## Calculated mean nearest-neighbour distance and formation energy of crystals of space group R3

Calculations with MACE-MPA-0 in MACE were carried out for 10 crystals of space group R3. The table gives the resulting mean nearest-neighbour distance and formation energy. The mean atomic mass requires no calculation of the crystal, as it is fixed by the chemical formula.

\begin{tabular}{lrrr}
\hline
crystal & mean nearest-neighbour distance (Å) & formation energy (eV/atom) & mean atomic mass (u) \\
\hline
Al2GaInSe6 & 2.524 & -0.5889 & 71.2 \\
Ni4PtSi3 & 2.305 & -0.4500 & 64.3 \\
LuGaIn2O6 & 2.073 & -2.2848 & 57.0 \\
Nb2PbO6 & 1.993 & -2.4675 & 54.3 \\
Na2TaNbS6 & 2.412 & -0.8877 & 51.2 \\
AlGa2InS6 & 2.421 & -0.6020 & 47.4 \\
Al2GaInS6 & 2.410 & -0.7410 & 43.1 \\
Zn4SiGeSn2O12 & 1.925 & -1.7783 & 39.6 \\
Al2GaInO6 & 1.922 & -2.4758 & 33.5 \\
Li2NbSbO6 & 1.991 & -2.1943 & 32.5 \\
\hline
\end{tabular}

A higher formation energy mostly goes together with a larger mean nearest-neighbour distance in this table. The tendency does not hold for Ni4PtSi3 and Na2TaNbS6: with -0.4500 eV/atom the formation energy of Ni4PtSi3 is higher than the -0.8877 eV/atom of Na2TaNbS6, while the mean nearest-neighbour distance of Ni4PtSi3, 2.305 Å, is smaller than that of Na2TaNbS6, 2.412 Å. Of the crystals in the table, Ni4PtSi3 has the highest formation energy at -0.4500 eV/atom, and Al2GaInO6 the lowest at -2.4758 eV/atom.